**Results for crystals of two elements: shear modulus, volume per atom, density and formation energy**

The following table gives 9 crystals of two elements together with their shear modulus, volume per atom, density and formation energy, as obtained from SevenNet-0 calculations run in SevenNet.

```
crystal	shear modulus (GPa)	volume per atom (Å³)	density (g/cm³)	formation energy (eV/atom)
Mg2Si (antifluorite)	22	21.470	1.977	-0.11
Zn2Al5 (C2/m)	16	16.206	3.889	0.01
Al3Ni (Cu3Au type)	21	14.169	4.091	-0.21
Co4B3 (C2/c)	101	8.293	7.670	-0.34
FeNi2 (Cmcm)	50	11.061	8.669	-0.05
Co3Au (Cu3Au type)	61	12.773	12.148	0.21
NbW (CsCl type)	40	17.062	13.467	-0.14
TaC (NiAs type)	127	11.761	13.622	-0.32
TaC (WC type)	108	11.643	13.759	-0.25
```

TaC (NiAs type) stands out with the highest shear modulus in the table (127 GPa), while the lowest shear modulus belongs to Zn2Al5 (16 GPa). A higher shear modulus and a higher density tend to go together in these crystals, even if not every crystal fits the pattern. One exception is worth pointing out: Co4B3 has a higher shear modulus than NbW (101 GPa against 40 GPa), but its density is lower, 7.670 g/cm³ compared with 13.467 g/cm³.